Calculated maximum gap near the Fermi level and distance to the site's neighbours for point defects in crystals that contain rubidium

For 17 point defects in crystals that contain rubidium, maximum gap near the Fermi level and distance to the site's neighbours were calculated with PBEsol in VASP and are given in the table.

| crystal | crystal structure | defect | max. gap near the Fermi level (eV) | mean distance to neighbours (Å) |
|---|---|---|---|---|
| Rb2Ca2SbAs | P4mm | Eu-doped, +1.5% biaxial strain in the (001) plane, cell of 24 atoms | 0.804 | 4.07 |
| Rb2Pt3S4 | Fmmm | Ba-doped, cell of 36 atoms | 1.197 | 3.74 |
| Rb2S | antifluorite | 25% I | 1.372 | 3.70 |
| CsRbIBr | P4/mmm | 12.5% Te | 2.924 | 3.66 |
| Rb2SI3Br3 | R3m | 12.5% Sr | 0.468 | 3.64 |
| Rb2PtCl6 | Fm-3m | Cs-doped, cell of 36 atoms | 1.816 | 3.56 |
| CsRbCl2 | P4/mmm | S-doped, cell of 32 atoms | 3.583 | 3.47 |
| RbF | rock salt | Cl-doped, cell of 32 atoms | 5.352 | 3.03 |
| RbMnSb | P4/nmm | Zn-doped, −1.5% biaxial strain in the (001) plane, cell of 24 atoms | 0.331 | 2.74 |
| RbAu3Se2 | P-3m1 | 8.33% Sb | 0.813 | 2.61 |
| CsRbSiAs2 | Ima2 | Se-doped, cell of 30 atoms | 0.918 | 2.51 |
| RbNiCl3 | P6_3/mmc | Li-doped, cell of 30 atoms | 0.677 | 2.51 |
| Rb2KAlF6 | Fm-3m | Na-doped, cell of 40 atoms | 6.644 | 2.42 |
| CsRbLiInCl6 | F-43m | Ti-doped, cell of 40 atoms | 2.814 | 2.42 |
| RbYF4 | R-3m | Lu-doped, cell of 24 atoms | 7.010 | 2.25 |
| RbCuO | I4/mmm | Mn-doped, cell of 36 atoms | 0.618 | 1.85 |
| RbAgO | I4/mmm | Co-doped, cell of 36 atoms | 0.798 | 1.75 |

The data gave no sign of a clear link between distance to the site's neighbours and maximum gap near the Fermi level.